# Films that contain nitrogen: calculated mean nearest-neighbour distance and surface energy

Here are the mean nearest-neighbour distance and surface energy I calculated for 8 films that contain nitrogen, using PBEsol as implemented in VASP.

```
crystal	crystal structure	film	mean nearest-neighbour distance (Å)	surface energy (J/m²)
ScTi2N3(010)	Immm	4.3 Å	2.06	1.5
YSc2N3(110)	I4/mmm	4.6 Å	2.16	1.1
Zr2HfN3(110)	I4/mmm	6.8 Å	2.19	1.6
HfN(110)	rock salt	9.6 Å	2.18	3.0
In2AsN(11-20)	P3m1	3.9 Å	2.18	0.3
TaNbN(11-20)	P3m1	7.8 Å	2.08	3.0
Hf2CN(11-20)	R-3m	4.8 Å	2.21	3.7
Ti2N(001)	I4_1/amd	11.0 Å	2.04	2.1
```

- Of all the crystals in the table, Hf2CN(11-20) has the highest surface energy, at 3.7 J/m², while In2AsN(11-20) has the lowest, at 0.3 J/m².
- Between the mean nearest-neighbour distance and the surface energy I can see no clear relation in this table.
- Among the crystals that contain hafnium, of which there are 3, the mean surface energy comes to 2.8 J/m². The other crystals have a mean of 1.6 J/m².